Calculated work function and density of states near the Fermi level of films that contain germanium

Each row of the table is one of 6 films that contain germanium. The columns give the work function and density of states near the Fermi level. These are results of AM05 calculations in SIESTA 5.4.2. The structures used here come from an earlier relaxation with PBEsol.

```
crystal         crystal structure    film  work function (eV)  DOS within 0.2 eV of the Fermi level (states/eV per atom)
RhGe(100)                    Pnma   8.5 Å                4.50                                                      0.658
GePb(11-20)                  P3m1   3.9 Å                3.74                                                      0.461
Si2Ge3Pb(010)                Imm2  18.4 Å                4.53                                                      0.169
Si3Ge2C(11-20)               P3m1   7.3 Å                4.51                                                      0.226
PdPtGe2(100)               Pmn2_1   3.7 Å                4.84                                                      0.423
TaGe2(0001)                P6_222   6.7 Å                4.19                                                      0.938
```

PdPtGe2(100) has the largest work function, with 4.84 eV. GePb(11-20) has the smallest, with 3.74 eV. Crystals with a higher density of states near the Fermi level mostly have a smaller work function. An exception is RhGe(100). Its density of states near the Fermi level of 0.658 states/eV per atom is higher than the 0.461 states/eV per atom of GePb(11-20). Its work function of 4.50 eV is larger than the 3.74 eV of GePb(11-20).